### Calculated energy above the bulk and density of states near the Fermi level of single layers

For this exercise we computed the energy above the bulk and density of states near the Fermi level of 7 single layers with PBE+D3(BJ), using VASP, and collected the results in the following table.

\begin{tabular}{lrr}
\hline
crystal & energy above the bulk (J/m²) & DOS within 0.2 eV of the Fermi level (states/eV per atom) \\
\hline
W3MoTe7S & 0.58 & 0.26 \\
WTe2 & 0.57 & 0.17 \\
TiTeS & 0.55 & 0.45 \\
MoSnSe2S2 & 0.50 & 0.37 \\
FeS & 0.49 & 0.50 \\
TaSn3Se8 & 0.38 & 0.16 \\
TaVS5 & 0.28 & 0.25 \\
\hline
\end{tabular}

The density of states near the Fermi level is highest for FeS, at 0.50 states/eV per atom, and lowest for TaSn3Se8, at 0.16 states/eV per atom. Knowing the density of states near the Fermi level of a crystal here tells you little about its energy above the bulk, since the two show no clear connection.